Table of mean nearest-neighbour distance and density for crystals of space group P4/mmm

Here are 7 crystals of space group P4/mmm. The columns show mean nearest-neighbour distance and density. These are calculated values. The method is PET-MAD-S 1.6, and the program is UPET. The atomic mass column needs no calculation. The formula fixes it.

```
crystal    mean atomic mass (u)  mean nearest-neighbour distance (Å)  density (g/cm³)
NaInO                        51                                2.259              5.2
Cu3Pd2                       81                                2.547             10.4
KLiBr2                       51                                3.230              3.2
Cs2NaInI6                   117                                3.154              4.3
Cd2TeSe                     108                                2.946              7.0
HfTaCN                       96                                2.243             14.1
WMoSe6                       94                                2.441              5.3
```

The density tends to go against the mean nearest-neighbour distance. Crystals whose mean nearest-neighbour distance is larger mostly have a density that is lower. An exception is Cu3Pd2 compared with NaInO. Its mean nearest-neighbour distance is larger: 2.547 Å versus 2.259 Å. Its density is higher: 10.4 g/cm³ versus 5.2 g/cm³. The mean nearest-neighbour distance of NaInO is 2.259 Å. The mean nearest-neighbour distance of HfTaCN is 2.243 Å, nearly the same. The density is 5.2 g/cm³ for NaInO and 14.1 g/cm³ for HfTaCN. The top value of the mean nearest-neighbour distance belongs to KLiBr2: 3.230 Å. The bottom value belongs to HfTaCN: 2.243 Å.